## Poisson's ratio and volume per atom across crystals of space group Pmm2

This brief covers 9 crystals of space group Pmm2. The Poisson's ratio and volume per atom in the table come from my PET-OMat-S calculations in UPET 0.3.1.

```
crystal       Poisson's ratio  volume per atom (Å³)
CaCdPCl                  0.26                  24.3
Ti4Al2BiSb               0.32                  18.5
NbWSiC                   0.32                  13.8
Al3Ga3Sb4As2             0.24                  27.9
Fe3CoAg4Pt4              0.33                  15.2
GaIn3SbP3                0.28                  27.1
ZrV2MoSi4                0.35                  15.0
In3SbP2                  0.27                  29.6
MnNi4PdPt2               0.31                  13.0
```

As a rule, the Poisson's ratio is lower where the volume per atom is larger, with some exceptions. Fe3CoAg4Pt4 and MnNi4PdPt2 do not fit the tendency. With 15.2 Å³ against 13.0 Å³, Fe3CoAg4Pt4 has the larger volume per atom, while its Poisson's ratio of 0.33 is higher than the 0.31 of MnNi4PdPt2.

For the 3 entries that contain phosphorus, the mean Poisson's ratio comes to 0.27. For the others it is 0.31. For Poisson's ratio, the range runs from 0.24 for Al3Ga3Sb4As2 up to 0.35 for ZrV2MoSi4.